### Computed Poisson's ratio and elastic constant C44 of crystals that contain tantalum

Calculations with PET-MAD-S 1.6 in UPET gave the Poisson's ratio and elastic constant C44 shown here. The table contains 14 crystals that contain tantalum. No calculation was needed for the mean atomic mass. The formula determines it.

\begin{tabular}{lrrr}
\hline
crystal & Poisson's ratio & C44 (GPa) & mean atomic mass (u) \\
\hline
TaW7 (P-4m2) & 0.2790 & 97.8 & 183.5 \\
Ta3W5 (Im-3m) & 0.3177 & 85.0 & 182.8 \\
Ta2NbRu4W (P4mm) & 0.3974 & 32.3 & 130.4 \\
TaWC (P3m1) & 0.3072 & 111.5 & 125.6 \\
Ta2CS (P6\_3/mmc) & 0.2753 & 118.4 & 101.5 \\
Ta2WCN2 (P-6m2) & 0.2309 & 164.6 & 97.6 \\
Ta2NbN3 (P-62c) & 0.2412 & 181.0 & 82.8 \\
Ba2TaBiO6 (Fm-3m) & 0.2966 & 41.9 & 76.1 \\
TaMoC2 (R3m) & 0.4163 & 48.5 & 75.2 \\
Ta2Nb3C5 (R-3m) & 0.2726 & 184.4 & 70.1 \\
Ba2LaTaO6 (Fm-3m) & 0.3164 & 32.3 & 69.1 \\
TiTa2NbC4 (R3m) & 0.2343 & 202.2 & 68.8 \\
LiTa2InN4 (I-4m2) & 0.2687 & 104.8 & 67.5 \\
TiTa2Nb3N6 (P3m1) & 0.1743 & 203.9 & 64.4 \\
\hline
\end{tabular}

In most cases, the crystal with the higher Poisson's ratio has the lower elastic constant C44. Some pairs break this pattern. Against the trend, the elastic constant C44 of TaMoC2 is higher than that of Ba2LaTaO6, at 48.5 GPa against 32.3 GPa. This holds although the Poisson's ratio of TaMoC2 is higher, at 0.4163 against 0.3164. For the 4 crystals that contain nitrogen, the Poisson's ratio averages 0.2288. For all others it averages 0.3113.